Crystals with the rock-salt structure: density, minimum direct gap and volume per atom

We calculated the density, minimum direct gap and volume per atom of 15 crystals with the rock-salt structure with PBE, using the unnamed plane-wave code. The results are given in the table. Mean atomic masses are taken from the formulas, not from the calculations.

<table>
<tr><th>crystal</th><th>density (g/cm³)</th><th>minimum direct gap (eV)</th><th>mean atomic mass (u)</th><th>volume per atom (Å³)</th></tr>
<tr><td>PbSe</td><td>7.9</td><td>0.43</td><td>143.1</td><td>30.05</td></tr>
<tr><td>AgI</td><td>6.7</td><td>2.28</td><td>117.4</td><td>29.19</td></tr>
<tr><td>BaS</td><td>4.2</td><td>2.35</td><td>84.7</td><td>33.21</td></tr>
<tr><td>RbBr</td><td>3.2</td><td>4.19</td><td>82.7</td><td>43.20</td></tr>
<tr><td>BaO</td><td>5.9</td><td>2.10</td><td>76.7</td><td>21.64</td></tr>
<tr><td>AgCl</td><td>5.4</td><td>2.88</td><td>71.7</td><td>22.09</td></tr>
<tr><td>CaSe</td><td>3.7</td><td>3.00</td><td>59.5</td><td>26.44</td></tr>
<tr><td>MgSe</td><td>4.1</td><td>2.40</td><td>51.6</td><td>20.89</td></tr>
<tr><td>YN</td><td>5.8</td><td>0.61</td><td>51.5</td><td>14.76</td></tr>
<tr><td>NaBr</td><td>3.1</td><td>4.07</td><td>51.4</td><td>27.49</td></tr>
<tr><td>CaS</td><td>2.6</td><td>3.18</td><td>36.1</td><td>23.30</td></tr>
<tr><td>CaO</td><td>3.3</td><td>4.03</td><td>28.0</td><td>14.09</td></tr>
<tr><td>MgO</td><td>3.5</td><td>4.46</td><td>20.2</td><td>9.63</td></tr>
<tr><td>LiF</td><td>2.6</td><td>8.83</td><td>13.0</td><td>8.42</td></tr>
<tr><td>LiH</td><td>0.8</td><td>2.98</td><td>4.0</td><td>8.04</td></tr>
</table>

Crystals with a higher density mostly have a smaller minimum direct gap. Compare MgO and LiH. The density is 3.5 g/cm³ for MgO and 0.8 g/cm³ for LiH. The minimum direct gap of MgO, 4.46 eV, is nevertheless larger than that of LiH, 2.98 eV. At 8.83 eV, the minimum direct gap of LiF is the largest in the set. The minimum direct gap of PbSe is the smallest, at 0.43 eV. The minimum direct gap decreases steadily down the group (CaO 4.03 eV, CaS 3.18 eV, CaSe 3.00 eV).